Point defects in crystals that contain magnesium, calculated distance to the site's neighbours and change in volume per atom

All values in this table were calculated with PET-MAD-S 1.6, using UPET 0.3.1. It covers the distance to the site's neighbours and change in volume per atom of 9 point defects in crystals that contain magnesium.

| crystal | crystal structure | defect | mean distance to neighbours (Å) | change in volume (%) |
|---|---|---|---|---|
| MgAg | CsCl type | Cd-doped, cell of 32 atoms | 2.90 | 0.3 |
| MgZn2CdO4 | Pm | Ga-doped, cell of 32 atoms | 1.88 | −0.2 |
| Mg2AsH | P4/mmm | Se-doped, cell of 32 atoms | 2.87 | 0.7 |
| Mg2Sn | antifluorite | Al-doped, cell of 24 atoms | 2.83 | −0.5 |
| Mg2Cd4TeSe5 | P3m1 | Be-doped, cell of 48 atoms | 2.41 | −1.5 |
| MgAl2O4 | Cmcm | 6.25% S | 2.21 | 7.9 |
| Li3Mg2 | P3m1 | Cu-doped, cell of 40 atoms | 2.96 | −2.6 |
| Mg2Zn3CdO6 | Cm | Li-doped, cell of 36 atoms | 1.98 | −0.7 |
| MgAl2Cu | Cmcm | 12.5% Ni | 2.53 | −0.5 |

Cu-doped Li3Mg2 came out with the largest distance to the site's neighbours, 2.96 Å. At the other end, Ga-doped MgZn2CdO4 gave 1.88 Å. Sorting the entries by change in volume per atom did not bring any order into the distance to the site's neighbours. The mean distance to the site's neighbours was 2.02 Å among the 3 crystals that contain oxygen and 2.75 Å among the rest.